## Calculated band gap and surface energy of films that contain aluminium

This table holds calculated band gap and surface energy for 13 films that contain aluminium. The method is LDA, and the program is CP2K.

```
crystal          crystal structure    film  band gap (eV)  surface energy (J/m²)
AlAgSe2(110)                 I-42d   8.4 Å          1.731                   0.49
Al2PN(11-20)                  P3m1   8.6 Å          1.132                   0.50
AlGa4Sb5(100)                 Imm2   4.3 Å          1.039                   0.56
AlInAs2(11-20)                P3m1   4.1 Å          1.851                   0.60
AlIn2SbP2(010)                Imm2   8.6 Å          0.556                   0.74
Al5SbAs2P2(010)               Imm2   4.0 Å          1.293                   0.76
Al2O3(100)                    C2/m   5.7 Å          4.393                   0.90
GaAlP2(100)                  P-4m2   9.6 Å          0.830                   1.07
AlGa2N3(010)                  Immm   6.2 Å          0.272                   1.31
TiAl4(001)                    C2/m  10.2 Å          0.000                   1.43
Al4Ni3(001)                   C2/m  13.6 Å          0.000                   1.79
Al3CoCu(11-20)                P3m1   6.1 Å          0.000                   1.87
AlMoB(001)                    Cmcm   7.7 Å          0.000                   3.25
```

Of all entries, AlMoB(001) has the highest surface energy (3.25 J/m²) and AlAgSe2(110) the lowest (0.49 J/m²). Crystals with a higher surface energy mostly have a smaller band gap. Against this tendency, the surface energy of Al2O3(100) exceeds that of Al2PN(11-20) (0.90 J/m² against 0.50 J/m²), while its band gap is larger: 4.393 eV against 1.132 eV.